## Results for crystals of space group P3m1: degree of spin polarisation near the Fermi level and volume per atom

Calculations with PBE in the unnamed code give the degree of spin polarisation near the Fermi level and volume per atom of 8 crystals of space group P3m1. The table collects the results. PBE usually gives volumes slightly larger than measured. Densities are therefore slightly too low.

| crystal | degree of spin polarisation (%) | volume per atom (Å³) |
|---|---|---|
| CoNiPt | 70.69 | 12.854 |
| CoPtSi | 39.29 | 13.371 |
| CoPd | 69.87 | 13.382 |
| TiV3SnC3 | 12.90 | 14.155 |
| MgCd2CuO4 | 57.50 | 14.318 |
| FeCuSO | 47.36 | 14.694 |
| FeCuSeO | 51.88 | 15.701 |
| In2CoAu6Pd | 49.45 | 20.032 |

Of all entries, In2CoAu6Pd has the largest volume per atom (20.032 Å³). At the other end stands CoNiPt, with 12.854 Å³. Here the degree of spin polarisation near the Fermi level does not follow the volume per atom in any clear way. In volume per atom, CoPtSi and CoPd are nearly alike, at 13.371 Å³ and 13.382 Å³. In degree of spin polarisation near the Fermi level they differ clearly, at 39.29 % and 69.87 %.